# Crystals that contain silicon: mean nearest-neighbour distance and formation energy

The table below holds 14 crystals that contain silicon. Its columns give the mean nearest-neighbour distance and formation energy. The values come from calculations with LDA in SIESTA.

| crystal | structure | mean nearest-neighbour distance (Å) | formation energy (eV/atom) |
|---|---|---|---|
| Si4C | Imma | 2.153 | 0.49 |
| MoSiC2 | P-4m2 | 1.931 | 0.41 |
| ZrSi4Ge4C | R3m | 2.254 | 0.26 |
| SiGe3 | P-4m2 | 2.412 | 0.01 |
| Mg2In2HgSi | Pm | 2.767 | -0.08 |
| HfTiSi4C6 | P3m1 | 1.919 | -0.11 |
| Nb5SiC6 | P31m | 2.024 | -0.24 |
| MoSiGe | P4mm | 2.602 | -0.38 |
| Ni2RuSi6 | P-3m1 | 2.334 | -0.42 |
| TiSiGe | Fdd2 | 2.554 | -0.58 |
| Hf3Ti5Si8 | Pmm2 | 2.589 | -0.59 |
| ZrTiNi2Si4 | Pm | 2.407 | -0.67 |
| ZnSiN2 | Pna2_1 | 1.799 | -1.35 |
| ScNbSi2O8 | I-4m2 | 1.692 | -3.33 |

Of all crystals in the table, Si4C has the highest formation energy, at 0.49 eV/atom. The lowest formation energy belongs to ScNbSi2O8, at -3.33 eV/atom. For these crystals, the formation energy and the mean nearest-neighbour distance appear unrelated. Among the crystals that contain carbon, 5 in all, the mean formation energy is 0.16 eV/atom. Among the remaining ones it is -0.82 eV/atom.